The table lists the shear modulus, transverse speed of sound and minimum optical phonon frequency of 12 crystals of three elements, calculated with LDA in CP2K. The mean atomic mass is given for reference. It comes from the formula, not from the calculations.

```json
[
  {"crystal": "AlBAs2", "structure": "R3m", "shear modulus (GPa)": 64, "transverse speed of sound (km/s)": 3.819, "min. optical phonon at Γ (cm⁻¹)": 89.36, "mean atomic mass (u)": 46.91},
  {"crystal": "LaAlGa", "structure": "P-6m2", "shear modulus (GPa)": 56, "transverse speed of sound (km/s)": 3.144, "min. optical phonon at Γ (cm⁻¹)": 79.38, "mean atomic mass (u)": 78.54},
  {"crystal": "Al2AsP", "structure": "P-4m2", "shear modulus (GPa)": 46, "transverse speed of sound (km/s)": 3.826, "min. optical phonon at Γ (cm⁻¹)": 118.81, "mean atomic mass (u)": 39.96},
  {"crystal": "Si3GeSn2", "structure": "Imm2", "shear modulus (GPa)": 44, "transverse speed of sound (km/s)": 3.112, "min. optical phonon at Γ (cm⁻¹)": 53.70, "mean atomic mass (u)": 65.72},
  {"crystal": "Ga2SbAs", "structure": "P-4m2", "shear modulus (GPa)": 38, "transverse speed of sound (km/s)": 2.610, "min. optical phonon at Γ (cm⁻¹)": 55.78, "mean atomic mass (u)": 84.03},
  {"crystal": "Sn6SeS5", "structure": "P-3m1", "shear modulus (GPa)": 37, "transverse speed of sound (km/s)": 2.557, "min. optical phonon at Γ (cm⁻¹)": 18.06, "mean atomic mass (u)": 79.29},
  {"crystal": "Al3Sb2As", "structure": "Imm2", "shear modulus (GPa)": 35, "transverse speed of sound (km/s)": 2.890, "min. optical phonon at Γ (cm⁻¹)": 67.23, "mean atomic mass (u)": 66.56},
  {"crystal": "TiSn3S8", "structure": "R-3m", "shear modulus (GPa)": 29, "transverse speed of sound (km/s)": 2.593, "min. optical phonon at Γ (cm⁻¹)": -69.48, "mean atomic mass (u)": 55.04},
  {"crystal": "Sb4TeSe5", "structure": "Cm", "shear modulus (GPa)": 28, "transverse speed of sound (km/s)": 2.102, "min. optical phonon at Γ (cm⁻¹)": 49.40, "mean atomic mass (u)": 100.95},
  {"crystal": "LaYS3", "structure": "P3m1", "shear modulus (GPa)": 20, "transverse speed of sound (km/s)": 2.112, "min. optical phonon at Γ (cm⁻¹)": 87.31, "mean atomic mass (u)": 64.80},
  {"crystal": "HgZnTe2", "structure": "P3m1", "shear modulus (GPa)": 19, "transverse speed of sound (km/s)": 1.621, "min. optical phonon at Γ (cm⁻¹)": 27.05, "mean atomic mass (u)": 130.29},
  {"crystal": "ZnCd2Te3", "structure": "Imm2", "shear modulus (GPa)": 18, "transverse speed of sound (km/s)": 1.749, "min. optical phonon at Γ (cm⁻¹)": 37.38, "mean atomic mass (u)": 112.17}
]
```

Crystals with a higher shear modulus mostly have a higher transverse speed of sound as well. The tendency does not hold for AlBAs2 and Al2AsP. Although AlBAs2 has the higher shear modulus, 64 GPa against 46 GPa, its transverse speed of sound of 3.819 km/s is lower than the 3.826 km/s of Al2AsP. The 3 crystals that contain tellurium have a mean transverse speed of sound of 1.824 km/s. The others average 2.963 km/s. The extremes of transverse speed of sound are 3.826 km/s for Al2AsP and 1.621 km/s for HgZnTe2.

The table reports imaginary phonon frequencies as negative values. Any negative value therefore marks the structure as unstable in the form considered.